The table lists the mean nearest-neighbour distance, density, Debye temperature and bulk modulus of 11 crystals that contain gallium, calculated with PET-MAD-S 1.6 in UPET.

\begin{tabular}{lrrrrr}
\hline
crystal & structure & mean nearest-neighbour distance (Å) & density (g/cm³) & elastic Debye temperature (K) & bulk modulus (GPa) \\
\hline
Ga2InN3 & P-3m1 & 2.1595 & 7.849 & 587.25 & 224 \\
Y5GaN6 & Cm & 2.1888 & 5.067 & 417.06 & 122 \\
Ga5InP6 & P3m1 & 2.3696 & 4.256 & 390.22 & 75 \\
GaS & rock salt & 2.5990 & 4.814 & 355.00 & 79 \\
Y6AlGaCd2S14 & P3 & 2.5077 & 4.228 & 338.55 & 57 \\
Al2Ga2InAs5 & R3m & 2.4709 & 4.735 & 318.88 & 63 \\
BaSrGa8 & C2/m & 2.7498 & 6.029 & 263.15 & 50 \\
Ga3In3SbAs5 & Cm & 2.5354 & 5.486 & 262.99 & 56 \\
GaInSe2 & R3m & 2.7896 & 5.601 & 189.55 & 28 \\
Zn2GaIn3Te8 & C2 & 2.6903 & 5.593 & 184.94 & 28 \\
AlGa2Cd3Bi3Te3 & Cc & 2.7444 & 6.218 & 179.51 & 40 \\
\hline
\end{tabular}

Where the Debye temperature is higher, the bulk modulus is usually higher too. The trend does not hold for GaInSe2 and AlGa2Cd3Bi3Te3. Although the Debye temperature of GaInSe2 is higher (189.55 K compared with 179.51 K), its bulk modulus is lower, at 28 GPa against 40 GPa.